# Calculated maximum atomic spin moment, substitution energy, distance to the site's neighbours and gap between filled and empty levels for gold-doped crystals

Here you will find calculated values of the maximum atomic spin moment, substitution energy, distance to the site's neighbours and gap between filled and empty levels for 8 gold-doped crystals. The calculations were done with PBEsol in the unnamed plane-wave code.

| crystal | crystal structure | defect | max. spin moment of an atom (μB) | substitution energy (eV) | mean distance to neighbours (Å) | gap between filled and empty levels (eV) |
|---|---|---|---|---|---|---|
| MgCdSiSnO6 | R3 | Au-doped, cell of 40 atoms | 0.4 | 7.879 | 2.3103 | 0.0 |
| MgIn4HgS8 | F-43m | Au-doped, cell of 56 atoms | 0.2 | 1.283 | 2.4467 | 0.0 |
| MgHgS2 | Cm | Au-doped, cell of 32 atoms | 0.2 | 3.835 | 2.4827 | 0.0 |
| HfSiO4 | I4_1/amd | Au-doped, cell of 48 atoms | 0.3 | 14.161 | 2.2755 | 0.1 |
| Ca2SnO4 | Pbam | Au-doped, cell of 28 atoms | 0.3 | 5.544 | 2.1465 | 0.1 |
| Mg2ZnO3 | P2/m | Au-doped, cell of 48 atoms | 0.4 | 4.902 | 2.2822 | 0.2 |
| ZrO2 | P2_1/c | Au-doped, cell of 24 atoms | 0.3 | 12.189 | 2.2133 | 0.3 |
| MnNiHO3 | Cmc2_1 | Au-doped, cell of 24 atoms | 3.2 | 4.063 | 2.1456 | 0.5 |

In most cases, a crystal whose gap between filled and empty levels is larger has a distance to the site's neighbours that is smaller, although there are exceptions. Not every pair follows the trend. Au-doped Mg2ZnO3, whose gap between filled and empty levels is larger than that of Au-doped Ca2SnO4 (0.2 eV versus 0.1 eV), has a distance to the site's neighbours of 2.2822 Å, which is larger than the 2.1465 Å found for Au-doped Ca2SnO4.